**Crystals of two elements: mean nearest-neighbour distance and maximum zone-centre phonon frequency without LO shift**

Below are the mean nearest-neighbour distance and maximum zone-centre phonon frequency without LO shift of 15 crystals of two elements. Each value comes from a revPBE+D3(BJ) calculation carried out in CP2K.

```
crystal,mean nearest-neighbour distance (Å),"max. phonon at Γ, no LO shift (cm⁻¹)"
GaN (wurtzite),1.956,681.81
SiSe2 (rutile),2.416,388.96
BaB6 (Pm-3m),1.931,1162.26
In2O (Pn-3m),2.205,308.88
Ag2O (Pn-3m),2.062,552.01
As2Te3 (C2/m),2.755,195.21
As2Se3 (C2/m),2.544,247.13
SnO (P4/nmm),2.263,524.25
LaAs (rock salt),3.051,143.42
SnSe2 (CdI2 type),2.733,241.36
In2S3 (R-3c),2.546,353.08
BP (wurtzite),1.927,846.54
SiS2 (rutile),2.228,530.59
Ga2S3 (R-3c),2.371,388.17
HgS (P3_221),2.440,312.47
```

- On the whole, the maximum zone-centre phonon frequency without LO shift is lower where the mean nearest-neighbour distance is larger, although the rule is not strict.
- Not every pair fits, however. Compared with In2O, SiSe2 has the larger mean nearest-neighbour distance, 2.416 Å against 2.205 Å, and still its maximum zone-centre phonon frequency without LO shift of 388.96 cm⁻¹ is higher than the 308.88 cm⁻¹ of In2O.
- Although the mean nearest-neighbour distance of GaN (1.956 Å) is close to that of BaB6 (1.931 Å), their maximum zone-centre phonon frequencies without LO shift differ clearly: 681.81 cm⁻¹ against 1162.26 cm⁻¹.